**Computed c-axis Drude plasma energy, c-axis product of resistivity and mean free path, electron mean free path at 300 K and mean nearest-neighbour distance for crystals that contain rhodium**

Here we look at 10 crystals that contain rhodium. For each one, PBEsol calculations in the unnamed plane-wave code gave the c-axis Drude plasma energy, c-axis product of resistivity and mean free path, electron mean free path at 300 K and mean nearest-neighbour distance shown in the table.

```
crystal	c-axis Drude plasma energy (eV)	c-axis product of resistivity and mean free path (×10⁻¹⁶ Ω m²)	electron mean free path at 300 K (nm)	mean nearest-neighbour distance (Å)
AgRh2Ru (P3m1)	4.35	9.96	4	2.6347
Pt2Rh (I4/mmm)	8.16	3.63	4	2.7143
Rh3Mo (P-6m2)	4.47	11.66	5	2.6687
PtRh (P4/mmm)	9.48	3.11	6	2.7207
PtRhIr2 (I4/mmm)	8.52	4.16	6	2.7119
PtRh (P4/nmm)	6.82	5.48	7	2.6734
LaRh2Si2 (I4/mmm)	4.94	10.94	7	2.5540
RhRu5 (P-6m2)	7.44	5.28	7	2.6193
LaRh2Ge2 (I4/mmm)	5.23	10.14	7	2.6057
Al3PtRhRu (P4mm)	3.77	32.01	38	2.5621
```

There is a clear tendency in the table. Crystals whose c-axis product of resistivity and mean free path is larger usually have a mean nearest-neighbour distance that is smaller. One pair that goes against it is Rh3Mo (c-axis product of resistivity and mean free path 11.66 ×10⁻¹⁶ Ω m², mean nearest-neighbour distance 2.6687 Å) and RhRu5 (c-axis product of resistivity and mean free path 5.28 ×10⁻¹⁶ Ω m², mean nearest-neighbour distance 2.6193 Å). Rh3Mo has the larger c-axis product of resistivity and mean free path, yet its mean nearest-neighbour distance is larger. Among these crystals, LaRh2Si2 has the smallest mean nearest-neighbour distance (2.5540 Å) and PtRh (P4/mmm) the largest (2.7207 Å).